Calculated gap between filled and empty levels, outward shift of the neighbours and maximum shift of a host atom across point defects in crystals that contain tellurium

We run CP2K with PBE on 7 point defects in crystals that contain tellurium and report their calculated gap between filled and empty levels, outward shift of the neighbours and maximum shift of a host atom in the table.

```
crystal	crystal structure	defect	gap between filled and empty levels (eV)	mean outward shift of neighbours (Å)	max. shift of a host atom (Å)
GaInTeSe	–	In vacancy, sheet, cell of 35 atoms	0.000	-0.82	1.467
Pt2TeSe3	–	Pt vacancy (next to 3 Se and 3 Te), sheet, cell of 23 atoms	0.023	0.16	1.183
Cd2TeSe	P-4m2	Se vacancy, cell of 31 atoms	0.955	0.03	0.774
Hg5Te2S3	R3m	Hg vacancy (site 5 of 5), cell of 29 atoms	0.000	-0.40	0.445
ZnCd3Te2Se2	P3m1	Cd-on-Se antisite (next to 1 Cd and 3 Zn), cell of 32 atoms	0.172	0.18	0.313
ZnCdHgTe3	Imm2	Cd vacancy, cell of 29 atoms	0.000	-0.24	0.312
SrCaTeS	R3m	Sr-on-Ca antisite, cell of 28 atoms	1.734	0.07	0.073
```

Crystals with a larger outward shift of the neighbours mostly have a larger gap between filled and empty levels as well. An exception is the Pt vacancy in Pt2TeSe3, whose outward shift of the neighbours of 0.16 Å is larger than that of the Se vacancy in Cd2TeSe (0.03 Å), while its gap between filled and empty levels, 0.023 eV, is smaller than that of the Se vacancy in Cd2TeSe, 0.955 eV.